# Calculated mean nearest-neighbour distance and surface energy for films that contain lead

We calculated mean nearest-neighbour distance and surface energy for 14 films that contain lead. All values come from PBE calculations carried out in VASP 6.6.1.

```
crystal,crystal structure,film,mean nearest-neighbour distance (Å),surface energy (J/m²)
Na2MgPb(10-10),P6_3/mmc,17.8 Å,3.119,0.59
Pb5SeS4(100),Immm,4.3 Å,2.748,0.17
Pb2TeS(110),P4/mmm,9.5 Å,3.002,0.16
SnPb2SeS2(010),Cm,8.5 Å,2.735,0.19
Sr2Ag2PbAs(11-20),P-6m2,9.4 Å,2.867,0.61
SnPb4Te4Se(100),Imm2,6.9 Å,3.124,0.38
Pb4SeS3(10-10),R-3m,6.2 Å,2.736,0.37
Mg2Pb(110),antifluorite,14.7 Å,2.967,0.48
CdPbTeSe(11-20),R3m,8.7 Å,2.703,0.14
TaPbSe2(11-20),P-6m2,7.0 Å,2.663,0.77
InPb(11-20),R-3m,7.0 Å,3.281,0.33
MgPbO2(100),P4/nmm,9.6 Å,2.103,0.51
SrPb(010),Cmcm,6.2 Å,3.358,0.31
GePb(110),zinc blende,4.6 Å,2.773,0.40
```

In this table, mean nearest-neighbour distance and surface energy show no clear relation to each other.